### The maximum zone-centre phonon frequency without LO shift and bulk modulus of crystals of space group Cmmm

I used MACE 0.3.16 with MACE-MPA-0+D3(BJ) to calculate the maximum zone-centre phonon frequency without LO shift and bulk modulus for 12 crystals of space group Cmmm. The table gives the values I obtained. I did not calculate the mean atomic mass, since it can be worked out from the chemical formula alone. Calculations like these do not show whether all of these crystals can actually be made, and some of them exist only on paper.

| crystal | max. phonon at Γ, no LO shift (cm⁻¹) | bulk modulus (GPa) | mean atomic mass (u) |
|---|---|---|---|
| VAlO4 | 768.2 | 207.4 | 23.65 |
| Al2TeO6 | 787.6 | 204.3 | 30.84 |
| SnSiO4 | 836.3 | 238.2 | 35.13 |
| SiTeO4 | 767.0 | 226.1 | 36.61 |
| SiGeSn2O8 | 801.1 | 217.9 | 38.84 |
| HfSiGe2O8 | 873.9 | 236.3 | 39.99 |
| SiGe2PbO8 | 765.5 | 201.3 | 42.38 |
| GeTeO4 | 633.7 | 174.5 | 44.04 |
| ZrTeO4 | 637.5 | 172.6 | 47.14 |
| ScTaO4 | 792.9 | 197.8 | 48.32 |
| SrCaHf2O6 | 786.0 | 164.2 | 58.07 |
| Ba3ZrHf2O9 | 759.8 | 162.2 | 66.95 |

There is a rough trend in the table. The crystals with a higher bulk modulus usually have a lower mean atomic mass. I noticed at least one case that does not fit. With 236.3 GPa, the bulk modulus of HfSiGe2O8 is higher than the 204.3 GPa of Al2TeO6, but the mean atomic mass of HfSiGe2O8 is higher, at 39.99 u against 30.84 u. I found the highest bulk modulus for SnSiO4, at 238.2 GPa, while the lowest belongs to Ba3ZrHf2O9, at 162.2 GPa.